Change in volume per atom and density of states near the Fermi level of point defects in crystals that contain cobalt, calculated values

Here are the calculated change in volume per atom and density of states near the Fermi level for 10 point defects in crystals that contain cobalt, obtained with PBEsol in VASP 6.6.1.

| crystal | crystal structure | defect | change in volume (%) | DOS within 0.4 eV of the Fermi level (states/eV per atom) |
|---|---|---|---|---|
| FeCo5 | Cm | 10% Ru | 2.175 | 1.35 |
| Co2Ir | P-3m1 | 12.5% Ni, −0.8% biaxial strain in the (0001) plane | -0.444 | 1.08 |
| Co | hcp | 6.25% Au | 4.216 | 0.95 |
| TaCo2Ir | P4/mmm | 25% Ti | -1.193 | 0.92 |
| AlCoCu | P3m1 | 25% Pt | 2.428 | 0.84 |
| V2Co3Si4 | P-3m1 | 8.33% Pd | 1.592 | 0.53 |
| Al4CoNi3 | P4/mmm | Mn-doped, cell of 32 atoms | 0.390 | 0.50 |
| Co2CuS4 | spinel | 12.5% Si | 1.116 | 0.45 |
| CoNiSi2 | Pmn2_1 | 12.5% Zn | 1.393 | 0.32 |
| CoNi3Si8 | Cmmm | 12.5% As | 3.768 | 0.29 |

The change in volume per atom is largest for Co with 6.25% Au (4.216 %) and smallest for TaCo2Ir with 25% Ti (-1.193 %). The density of states near the Fermi level does not follow the change in volume per atom in any clear way in this set.